The table below lists change in volume per atom and distance to the site's neighbours for 12 point defects in crystals that contain nitrogen. All values were calculated with MACE-MPA-0 in MACE 0.3.16.

```
crystal,crystal structure,defect,change in volume (%),mean distance to neighbours (Å)
Sr2N,R-3m,25% B,6.19,2.762
Ta2Nb3N5,C2,6.67% As,4.09,2.418
NbVN2,Pmm2,25% Sb,2.92,2.338
Ge3N4,I-43d,12.5% O,2.04,1.972
ZrHfN2,P4/nmm,12.5% Sn,0.94,2.306
Zr4HfC2N3,R3m,"B-doped, cell of 30 atoms",0.92,2.353
Zr8CN7,C2/m,7.14% B,0.85,2.326
GaInN2,P3m1,"O-doped, cell of 36 atoms",0.64,2.187
MoN,P6_3/mmc,25% Zn,0.52,2.225
Sc3InN4,Pm-3m,3.12% C,0.36,2.296
GaAlN2,Cm,"Ge-doped, cell of 36 atoms",0.25,1.897
B7P2N5,R3m,12.5% Si,-0.29,1.954
```

Sr2N with 25% B shows the largest distance to the site's neighbours in the table, at 2.762 Å, while Ge-doped GaAlN2 shows the smallest, at 1.897 Å. The distance to the site's neighbours and the change in volume per atom broadly rise together: where the distance to the site's neighbours is larger, the change in volume per atom is mostly larger.

An exception appears for Zr8CN7 with 7.14% B and Ge3N4 with 12.5% O, where Zr8CN7 with 7.14% B has the larger distance to the site's neighbours (2.326 Å against 1.972 Å) but a smaller change in volume per atom (0.85 % against 2.04 %). Another counterexample comes from Sc3InN4 with 3.12% C and O-doped GaInN2. Although Sc3InN4 with 3.12% C shows the larger distance to the site's neighbours of the two, at 2.296 Å against 2.187 Å, its change in volume per atom is smaller, with 0.36 % for Sc3InN4 with 3.12% C and 0.64 % for O-doped GaInN2.